Elastic constant C11 and shear modulus of crystals of three elements

For 9 crystals of three elements, elastic constant C11 and shear modulus were calculated with SevenNet-0, using SevenNet.

```
crystal	C11 (GPa)	shear modulus (GPa)
Hf2CoCu (P4/mmm)	185.31	21.38
Hf2TeN2 (P-3m1)	215.03	50.41
SrGeO3 (cubic perovskite)	279.20	108.60
LuNiSb (half-Heusler)	159.49	35.09
Zr10Al3As3 (P-62m)	153.77	26.34
Zn5PbSe6 (P3m1)	75.63	13.89
Al2NiRh (P4/mmm)	194.95	34.47
Ti2Cu3Ag (P3m1)	129.77	10.44
AlCu2Mo (F-43m)	170.87	18.48
```

The highest shear modulus belongs to SrGeO3 (108.60 GPa), the lowest to Ti2Cu3Ag (10.44 GPa). Where the shear modulus is higher, the elastic constant C11 is usually higher too. LuNiSb does not fit this trend. Its shear modulus is higher than that of Hf2CoCu (35.09 GPa against 21.38 GPa), yet its elastic constant C11 is lower (159.49 GPa against 185.31 GPa). Mean shear modulus: 16.77 GPa for the 3 crystals that contain copper, 44.80 GPa for the rest.